### Density, volume per atom and band gap of crystals that contain oxygen

The table below gives the density, volume per atom and band gap of 9 crystals that contain oxygen, calculated with LDA in SIESTA.

<table>
<tr><th>crystal</th><th>density (g/cm³)</th><th>volume per atom (Å³)</th><th>band gap (eV)</th></tr>
<tr><td>In2O3 (R-3c)</td><td>7.3</td><td>12.6</td><td>1.086</td></tr>
<tr><td>NbVCO (R3m)</td><td>7.1</td><td>10.0</td><td>0.000</td></tr>
<tr><td>GeO2 (Pa-3)</td><td>6.7</td><td>8.7</td><td>1.012</td></tr>
<tr><td>Ga2O3 (R-3c)</td><td>6.5</td><td>9.5</td><td>2.805</td></tr>
<tr><td>Zn3SnO4 (P3m1)</td><td>6.1</td><td>12.9</td><td>0.000</td></tr>
<tr><td>Ba3P2O8 (R-3m)</td><td>5.6</td><td>13.8</td><td>5.370</td></tr>
<tr><td>VFeO4 (Cmmm)</td><td>5.3</td><td>8.9</td><td>0.000</td></tr>
<tr><td>ScZnGaO4 (R3m)</td><td>5.3</td><td>11.0</td><td>2.617</td></tr>
<tr><td>ScAlO3 (I4/mcm)</td><td>4.4</td><td>9.1</td><td>2.659</td></tr>
</table>

The volume per atom and the band gap do not appear to be related in any consistent way here. The largest volume per atom in the table belongs to Ba3P2O8 (13.8 Å³). The smallest volume per atom belongs to GeO2 (8.7 Å³).